Densities of states near the Fermi level of crystals that contain hafnium

This table gives calculated values of the densities of states near the Fermi level for 18 crystals that contain hafnium. The calculations used AM05 as implemented in SIESTA. The crystal structures had been relaxed with PBE before these calculations. The column for mean atomic mass is derived from the formula rather than from the calculations.

\begin{tabular}{lrrr}
\hline
crystal & structure & DOS within 0.2 eV of the Fermi level (states/eV per atom) & mean atomic mass (u) \\
\hline
CaHfH6 & R-3m & 0.054 & 28 \\
SrHfH6 & R-3m & 0.058 & 34 \\
BaHfH6 & R-3m & 0.084 & 40 \\
HfPbH6 & R-3m & 0.140 & 49 \\
Hf4C3N & R-3m & 0.150 & 96 \\
HfN & NiAs type & 0.261 & 96 \\
Hf2TaNbC4 & C2/m & 0.298 & 85 \\
HfN & rock salt & 0.300 & 96 \\
ZrHf4N5 & R-3m & 0.305 & 88 \\
HfTiSi2Ge2 & F222 & 0.345 & 71 \\
HfW2MoN4 & P3m1 & 0.352 & 87 \\
ZrHfNbN3 & P3m1 & 0.361 & 67 \\
Hf3Si2 & P6\_3/mmc & 0.563 & 118 \\
Zr2Hf2N3 & R3m & 0.641 & 83 \\
Hf3B2 & P6\_3/mmc & 0.653 & 111 \\
Hf3Ge2 & P6\_3/mmc & 0.696 & 136 \\
HfRh3 & Cu3Au type & 0.926 & 122 \\
Hf3Ga2W3 & R32 & 1.048 & 153 \\
\hline
\end{tabular}

Crystals with a higher mean atomic mass tend to have a higher density of states near the Fermi level as well. Hf4C3N and ZrHfNbN3 go against this tendency. The mean atomic mass of Hf4C3N is higher (96 u against 67 u), while its density of states near the Fermi level is lower: 0.150 states/eV per atom against 0.361 states/eV per atom. The same holds for HfN (NiAs type) and Zr2Hf2N3: although HfN (NiAs type) has a higher mean atomic mass, 96 u compared with 83 u, its density of states near the Fermi level (0.261 states/eV per atom) is lower than that of Zr2Hf2N3 (0.641 states/eV per atom).